## Results for crystals that contain niobium: formation energy and mean nearest-neighbour distance

In the unnamed code, we ran r2SCAN calculations on 12 crystals that contain niobium. The table holds the resulting formation energy and mean nearest-neighbour distance. Keep in mind that the mean atomic mass is given by the formula. It is not an output of the calculations.

```
crystal	structure	formation energy (eV/atom)	mean atomic mass (u)	mean nearest-neighbour distance (Å)
TiNbMo2	F-43m	-0.058	83	2.76
KNb2BiO6	Fm-3m	-2.283	53	2.18
TiNbC2	P-3m1	-0.484	41	2.24
Nb2CoCu	P4/mmm	0.032	77	2.68
HfTa2Nb2Ge5	R3m	-0.173	109	2.61
NaCa2Nb3O10	P4/mmm	-2.943	34	2.06
Nb2O5	Cm	-2.836	38	1.92
NbAlC2	P-6m2	0.034	36	2.18
Zr3NbN4	Pm-3m	-1.725	53	2.27
NbV2As	Ama2	-0.435	67	2.49
Hf3Nb3C4	P3m1	-0.650	86	2.20
Ta2NbBiO10	Pm	-2.402	59	1.91
```

The mean nearest-neighbour distance ranges from 1.91 Å for Ta2NbBiO10 to 2.76 Å for TiNbMo2. In most cases, the crystals whose mean nearest-neighbour distance is larger are also those whose formation energy is higher. Not every pair fits. Take NbV2As (mean nearest-neighbour distance 2.49 Å, formation energy -0.435 eV/atom) and NbAlC2 (mean nearest-neighbour distance 2.18 Å, formation energy 0.034 eV/atom): NbV2As has the larger mean nearest-neighbour distance, yet its formation energy is lower. KNb2BiO6 (mean nearest-neighbour distance 2.18 Å, formation energy -2.283 eV/atom) and Hf3Nb3C4 (mean nearest-neighbour distance 2.20 Å, formation energy -0.650 eV/atom) show that two crystals with nearly equal mean nearest-neighbour distance can differ clearly in formation energy.